# Computed density of states near the Fermi level and distance to the site's neighbours for a set of point defects in crystals that contain tin

The table lists the calculated density of states near the Fermi level and distance to the site's neighbours of 11 point defects in crystals that contain tin. All values were obtained with PBEsol in Quantum ESPRESSO 7.5.

| crystal | crystal structure | defect | DOS within 0.4 eV of the Fermi level (states/eV per atom) | mean distance to neighbours (Å) |
|---|---|---|---|---|
| CuAu2Sn3 | P6_3/mcm | 16.7% Ag | 0.37 | 2.78 |
| Ca2Ge2Sn | P4/mbm | 25% Sb | 0.35 | 2.66 |
| PtSn | NiAs type | Bi-doped, cell of 32 atoms | 0.39 | 2.82 |
| BaSn5 | P6/mmm | 20% Ge | 0.47 | 2.97 |
| MgCuSn | half-Heusler | Cd-doped, cell of 24 atoms | 0.32 | 2.68 |
| Sn | P6_3/mmc | 3.12% P | 0.16 | 2.67 |
| SiGe2Sn3 | Imm2 | 10% As | 0.16 | 2.63 |
| CuAuSn2 | P3m1 | 5.56% Pb | 0.32 | 2.84 |
| LiLaSnP2 | Pmmm | 25% Hf | 0.35 | 2.83 |
| Ba2TaSnO6 | P4/mmm | 16.7% H | 0.21 | 2.12 |
| SnC | P3m1 | 16.7% N | 0.22 | 1.51 |

Cd-doped MgCuSn and Sn with 3.12% P have nearly the same distance to the site's neighbours (2.68 Å and 2.67 Å) but clearly different densities of states near the Fermi level (0.32 states/eV per atom and 0.16 states/eV per atom). In most cases, a larger distance to the site's neighbours goes with a higher density of states near the Fermi level. CuAuSn2 with 5.56% Pb and CuAu2Sn3 with 16.7% Ag depart from this tendency. The distance to the site's neighbours of CuAuSn2 with 5.56% Pb is larger (2.84 Å against 2.78 Å), but its density of states near the Fermi level is lower (0.32 states/eV per atom against 0.37 states/eV per atom).